### Values of density, volume per atom and formation energy for crystals of three elements

Listed here are 12 crystals of three elements together with their density, volume per atom and formation energy. All values were obtained from PW91 calculations carried out in VASP.

| crystal | structure | density (g/cm³) | volume per atom (Å³) | formation energy (eV/atom) |
|---|---|---|---|---|
| Ta2VN3 | P-6 | 11.57 | 10.88 | -1.1067 |
| TiAl2Ru3 | P-3m1 | 8.04 | 13.95 | -0.7280 |
| WSiC2 | P6_3mc | 8.28 | 11.83 | 0.2564 |
| TiMoC2 | P3m1 | 6.53 | 10.67 | -0.2245 |
| YZnAu | I4mm | 9.31 | 20.89 | -0.5694 |
| GaInSb2 | P4/mmm | 6.78 | 26.21 | 0.1086 |
| MgCdSe2 | R-3m | 5.47 | 22.35 | -0.8651 |
| Al2CuRu3 | P-3m1 | 8.68 | 13.42 | -0.2703 |
| Si3Ge2C | P3m1 | 3.70 | 18.05 | 0.3437 |
| SiGeSn2 | P-4m2 | 4.82 | 29.12 | 0.0953 |
| CuAuSn2 | P-3m1 | 9.58 | 21.59 | -0.1201 |
| CaCdO2 | P4/mmm | 5.12 | 14.96 | -1.7553 |

- Among these crystals, Si3Ge2C shows the highest formation energy (0.3437 eV/atom), while CaCdO2 shows the lowest (-1.7553 eV/atom).
- For the crystals listed, the density varies without any clear dependence on the formation energy.
- Taken as a group, the 3 crystals that contain silicon average 0.2318 eV/atom in formation energy. The others average -0.6145 eV/atom.

Measured volumes are usually a little smaller than those from PW91, so its densities are slightly too low.